For this part of the work we calculated the effective electron mass and band gap of 16 crystals of space group I-4, using PBEsol as implemented in VASP 6.6.1, and the results are collected in the table below.

```json
[
  {"crystal": "ZnHgSnSe4", "electron mass (mₑ)": 0.1, "band gap (eV)": 0.623},
  {"crystal": "Zn2GaPN4", "electron mass (mₑ)": 0.3, "band gap (eV)": 2.452},
  {"crystal": "LiIn2AgSe4", "electron mass (mₑ)": 0.1, "band gap (eV)": 0.763},
  {"crystal": "Zr2NbAlO8", "electron mass (mₑ)": 1.3, "band gap (eV)": 2.959},
  {"crystal": "RbK2TaO8", "electron mass (mₑ)": 1.5, "band gap (eV)": 3.164},
  {"crystal": "GaInHgS4", "electron mass (mₑ)": 0.2, "band gap (eV)": 1.323},
  {"crystal": "MgZn4O5", "electron mass (mₑ)": 0.2, "band gap (eV)": 1.104},
  {"crystal": "B2AsPO8", "electron mass (mₑ)": 1.0, "band gap (eV)": 4.809},
  {"crystal": "LaScAlBiO6", "electron mass (mₑ)": 0.4, "band gap (eV)": 2.329},
  {"crystal": "LiLaTe2O8", "electron mass (mₑ)": 0.5, "band gap (eV)": 2.120},
  {"crystal": "CaIn2Te4", "electron mass (mₑ)": 0.3, "band gap (eV)": 1.047},
  {"crystal": "ZnHgSnS4", "electron mass (mₑ)": 0.2, "band gap (eV)": 1.228},
  {"crystal": "LiZnPO4", "electron mass (mₑ)": 0.5, "band gap (eV)": 4.185},
  {"crystal": "Li2AlBS4", "electron mass (mₑ)": 0.4, "band gap (eV)": 2.881},
  {"crystal": "HfSi2GeO8", "electron mass (mₑ)": 0.4, "band gap (eV)": 2.441},
  {"crystal": "CaMgW2S8", "electron mass (mₑ)": 0.7, "band gap (eV)": 0.350}
]
```

Of all the entries, B2AsPO8 shows the largest band gap, namely 4.809 eV, and CaMgW2S8 the smallest, namely 0.350 eV. On the whole, crystals with a larger band gap also tend to have a larger effective electron mass, although the trend is not without exceptions. This tendency does not hold everywhere. Zn2GaPN4 has a larger band gap than CaMgW2S8 (2.452 eV against 0.350 eV), yet its effective electron mass of 0.3 mₑ is smaller than the 0.7 mₑ of CaMgW2S8. The 3 crystals that contain phosphorus have a mean band gap of 3.815 eV, against 1.718 eV for the remaining ones.